**Degree of spin polarisation near the Fermi level, density of states near the Fermi level and net spin moment per atom of crystals that contain titanium**

Using the unnamed code with r2SCAN, we calculated the degree of spin polarisation near the Fermi level, density of states near the Fermi level and net spin moment per atom for 7 crystals that contain titanium. The table shows what came out. The mean atomic mass in the table is not a result of the calculations. It follows directly from the formula.

```
crystal	structure	mean atomic mass (u)	degree of spin polarisation (%)	DOS within 0.2 eV of the Fermi level (states/eV per atom)	net moment per atom (μB)
SrHfTi2O6	R32	46	85.79	0.29	0.193
ScTiO3	R-3c	28	99.49	0.16	0.200
Sr2TiFeO6	Fm-3m	37	99.91	0.14	0.400
TiCu3	Cu3Au type	60	41.90	1.20	0.403
Ti3Sn	Fm-3m	66	27.38	0.53	0.484
Ti3Ni2	P-3m1	52	48.20	0.79	0.520
TiCu	NiAs type	56	32.51	0.96	0.587
```

The density of states near the Fermi level spans from 0.14 states/eV per atom for Sr2TiFeO6 to 1.20 states/eV per atom for TiCu3. As a rule of thumb for this table, the mean atomic mass is higher in crystals whose density of states near the Fermi level is higher.

The tendency does not hold everywhere. Compare TiCu and Ti3Sn: the density of states near the Fermi level is 0.96 states/eV per atom for TiCu and 0.53 states/eV per atom for Ti3Sn, while the mean atomic mass is 56 u for TiCu and 66 u for Ti3Sn, so the mean atomic mass of TiCu is lower. Among the crystals that contain oxygen, 3 in all, the mean density of states near the Fermi level is 0.20 states/eV per atom, while the remaining crystals average 0.87 states/eV per atom.